Volume per atom and band gap of crystals of space group Amm2 that contain oxygen

Each row gives volume per atom and band gap for one of 16 crystals of space group Amm2 that contain oxygen. The values come from PBE calculations in Quantum ESPRESSO. The band gaps here come from PBE. They are usually smaller than measured values. PBE tends to overestimate volumes slightly. As a result, densities come out slightly low.

```
crystal,volume per atom (Å³),band gap (eV)
CsNbO3,19.3,3.79
MgCd2PbO4,17.4,0.98
ScPb2BiO6,15.2,0.00
Ba2CaZrHf2O9,14.7,3.54
TaSbO5,14.1,1.02
SrSn2PbO6,14.0,1.40
GeSnO3,13.9,0.96
Sr2ZrTiO6,13.7,2.92
CsLiTa2O6,13.6,2.75
KNbO3,13.4,2.22
RuWO5,13.2,0.00
ZrTi3O8,12.6,3.06
MgV2SnO8,12.5,0.89
ZrGe3O8,11.3,1.95
CaMgTi4O8,10.5,0.00
Li8SiGeO8,9.5,4.51
```

We find no clear trend of the band gap with the volume per atom in this set. Of the crystals listed, 3 contain germanium. Their mean volume per atom is 11.6 Å³, against 14.2 Å³ for the others. GeSnO3 and Sr2ZrTiO6 are close in volume per atom (13.9 Å³, 13.7 Å³) but not in band gap (0.96 eV, 2.92 eV).